## Status of the band gaps calculations for crystals of space group P3m1

The table below lists the band gaps I have calculated so far for 18 crystals of space group P3m1, using HSE06 in VASP. The crystal structures used here had already been relaxed with rev-vdW-DF2 before I ran these calculations. The column of mean atomic mass is derived from the formula of each crystal rather than calculated.

<table>
<tr><th>crystal</th><th>mean atomic mass (u)</th><th>band gap (eV)</th></tr>
<tr><td>AlBCO</td><td>16</td><td>2.4</td></tr>
<tr><td>AlBN2</td><td>16</td><td>3.2</td></tr>
<tr><td>AlB5P2N4</td><td>17</td><td>1.5</td></tr>
<tr><td>Al3InB2N6</td><td>25</td><td>2.0</td></tr>
<tr><td>Al3B3SbN5</td><td>25</td><td>0.0</td></tr>
<tr><td>MgGe2SnS5</td><td>50</td><td>0.3</td></tr>
<tr><td>Ge2Sn2SeS7</td><td>57</td><td>0.4</td></tr>
<tr><td>TiSn4Se2S8</td><td>62</td><td>0.8</td></tr>
<tr><td>BSb</td><td>66</td><td>0.0</td></tr>
<tr><td>Pt2Sn2SeS7</td><td>78</td><td>1.2</td></tr>
<tr><td>YGe2SbSe5</td><td>83</td><td>1.0</td></tr>
<tr><td>Nb2PtSnSe8</td><td>94</td><td>0.0</td></tr>
<tr><td>InGe2BiSe5</td><td>96</td><td>0.0</td></tr>
<tr><td>Bi2PCl</td><td>121</td><td>0.0</td></tr>
<tr><td>SiBiI</td><td>121</td><td>0.0</td></tr>
<tr><td>Re4Te6SeS</td><td>135</td><td>0.0</td></tr>
<tr><td>Hf3WTe6Se2</td><td>137</td><td>0.0</td></tr>
<tr><td>Pb2SbAsTe5</td><td>139</td><td>0.5</td></tr>
</table>

Broadly, a crystal with a larger band gap has a lower mean atomic mass in these results. I note an exception in YGe2SbSe5 compared with Al3B3SbN5: its band gap is larger (1.0 eV versus 0.0 eV), while its mean atomic mass is higher (83 u versus 25 u). I see a further case with Pb2SbAsTe5 and BSb: Pb2SbAsTe5 has the larger band gap (0.5 eV, compared with 0.0 eV for BSb), but its mean atomic mass is higher, at 139 u against 66 u.